## Aluminium vacancies in crystals that contain aluminium: defect formation energy, outward shift of the neighbours and maximum shift of a host atom

For 13 aluminium vacancies in crystals that contain aluminium we calculated the defect formation energy, outward shift of the neighbours and maximum shift of a host atom with PBEsol, using VASP, and the results are collected in the following table.

```
crystal      crystal structure                                                               defect  defect formation energy (eV)  mean outward shift of neighbours (Å)  max. shift of a host atom (Å)
Nb12Al3In                 Pmmm                           Al vacancy (site 2 of 2), cell of 31 atoms                           4.0                                   0.0                           0.04
Al2NiRu                 P4/mmm                                         Al vacancy, cell of 31 atoms                           3.9                                   0.0                           0.06
Al                    P6_3/mmc                           Al vacancy (site 2 of 2), cell of 47 atoms                           0.7                                   0.0                           0.06
Al3Cu2Ag                  P2/m           Al vacancy (next to 4 Ag, 6 Al and 2 Cu), cell of 35 atoms                           0.6                                   0.0                           0.07
TiAl2                 I4_1/amd                 Al vacancy (next to 8 Al and 4 Ti), cell of 23 atoms                           1.4                                   0.0                           0.08
Al6CoNi2Ru3              P-3m1     Al vacancy (next to 6 Al, 3 Co, 1 Ni and 4 Ru), cell of 35 atoms                           3.8                                   0.0                           0.09
BaAl9Fe2                P6/mmm                           Al vacancy (2-fold site), cell of 23 atoms                           2.8                                  -0.1                           0.10
Ti3Al8Mo                  Imm2                           Al vacancy (site 1 of 8), cell of 23 atoms                           2.0                                  -0.1                           0.10
ZnAl2S4                 spinel                                         Al vacancy, cell of 27 atoms                           6.3                                   0.1                           0.18
AlN                zinc blende                                         Al vacancy, cell of 31 atoms                           6.5                                   0.2                           0.21
AlGa2P3                   P3m1                           Al vacancy (site 2 of 2), cell of 35 atoms                           4.8                                  -0.2                           0.21
AlAs                     I-4m2  Al vacancy, −1% biaxial strain in the (001) plane, cell of 31 atoms                           4.1                                  -0.2                           0.28
Al2InN3                 P6_3mc                           Al vacancy (site 1 of 2), cell of 35 atoms                           8.7                                   0.3                           0.39
```

The Al vacancy in Al2InN3 has the largest maximum shift of a host atom here, 0.39 Å, while the Al vacancy in Nb12Al3In has the smallest maximum shift of a host atom, 0.04 Å. Crystals with a larger maximum shift of a host atom mostly have a higher defect formation energy as well. Not every pair fits. The Al vacancy in TiAl2 has a maximum shift of a host atom of 0.08 Å and the Al vacancy in Nb12Al3In one of 0.04 Å, so the maximum shift of a host atom of the Al vacancy in TiAl2 is larger, but the defect formation energy of the Al vacancy in TiAl2 is lower: 1.4 eV, compared with 4.0 eV for the Al vacancy in Nb12Al3In.

Each defect is neutral, and its energy is computed for atoms exchanged with the pure elements.